### Calculated mean nearest-neighbour distance, density and density of states near the Fermi level for crystals that contain tin

Using the unnamed code, the mean nearest-neighbour distance, density and density of states near the Fermi level of the 9 crystals that contain tin collected in this table were computed with HSE06. Mean atomic masses were obtained from the formulas and are not outputs of the calculations.

| crystal | structure | mean atomic mass (u) | mean nearest-neighbour distance (Å) | density (g/cm³) | DOS within 0.2 eV of the Fermi level (states/eV per atom) |
|---|---|---|---|---|---|
| SiSnP2 | I-42d | 52 | 2.4006 | 4.052 | 0.04 |
| PdSnCl6 | R-3 | 55 | 2.4601 | 3.636 | 0.51 |
| NiCu4Sn | C2 | 72 | 2.5764 | 9.038 | 0.25 |
| TiSn | NiAs type | 83 | 2.8029 | 6.287 | 0.34 |
| CoCuAgSn | Pmmm | 87 | 2.6324 | 9.725 | 0.35 |
| AuPd2Sn | P4/mmm | 132 | 2.8054 | 12.992 | 0.45 |
| In2Au2SnSb | P-4m2 | 144 | 2.8845 | 9.633 | 0.35 |
| PtSn2 | Pnnm | 144 | 2.6795 | 10.300 | 0.42 |
| AuSn | NiAs type | 158 | 2.8355 | 11.390 | 0.30 |

Within this set, the density of states near the Fermi level does not follow the mean atomic mass in any obvious way. At the upper end of the range of density of states near the Fermi level lies PdSnCl6 with 0.51 states/eV per atom, and at the lower end SiSnP2 with 0.04 states/eV per atom.